### Crystals that contain gallium: bulk modulus, mean nearest-neighbour distance and Young's modulus

Below are bulk modulus, mean nearest-neighbour distance and Young's modulus of 10 crystals that contain gallium. All values were calculated with PBEsol in VASP.

| crystal | structure | bulk modulus (GPa) | mean nearest-neighbour distance (Å) | Young's modulus (GPa) |
|---|---|---|---|---|
| GaAlN2 | Cm | 195.92 | 1.9080 | 284 |
| LuScGa2O6 | P-3m1 | 191.63 | 1.9792 | 219 |
| AlGaPN | Cm | 118.17 | 2.0531 | 160 |
| AlGaPN | Pmn2_1 | 114.16 | 2.0243 | 146 |
| La2MnGa6 | Fm-3m | 81.87 | 2.6451 | 120 |
| AlGaAsP | I2_12_12_1 | 78.11 | 2.3882 | 113 |
| Al2Ga2SbAs3 | Cmm2 | 65.48 | 2.4921 | 95 |
| Ga2CuAgSe4 | I-4 | 65.32 | 2.4310 | 64 |
| Ga4Ag2As2Se3S | C2 | 63.82 | 2.4198 | 65 |
| AlGa2In2Sb5 | R3m | 47.51 | 2.6870 | 62 |

- The highest Young's modulus belongs to GaAlN2 (284 GPa), the lowest to AlGa2In2Sb5 (62 GPa).
- Crystals with a higher bulk modulus mostly have a higher Young's modulus as well.
- An exception: Ga2CuAgSe4 has a higher bulk modulus than Ga4Ag2As2Se3S (65.32 GPa against 63.82 GPa), while its Young's modulus is lower (64 GPa against 65 GPa).
- Split by whether they contain nitrogen, the crystals give mean Young's modulus values of 197 GPa (3 crystals) and 105 GPa (the rest).